Crystals with the zinc-blende structure: lattice parameter a and Poisson's ratio

For 11 crystals with the zinc-blende structure, the lattice parameter a and Poisson's ratio given here were calculated with PBE+D3, using CP2K.

| crystal | a (Å) | Poisson's ratio |
|---|---|---|
| CdS | 5.876 | 0.37 |
| InN | 5.046 | 0.32 |
| BAs | 4.795 | 0.13 |
| CdTe | 6.543 | 0.36 |
| GaBi | 6.410 | 0.28 |
| GaSb | 6.189 | 0.24 |
| CuBr | 5.641 | 0.40 |
| CdSe | 6.133 | 0.37 |
| SiC | 4.360 | 0.16 |
| LiBr | 5.782 | 0.37 |
| InAs | 6.153 | 0.29 |

Among the crystals listed, CuBr has the highest Poisson's ratio, at 0.40, and BAs the lowest, at 0.13. Comparing the lattice parameter a with the Poisson's ratio across the table reveals no evident trend.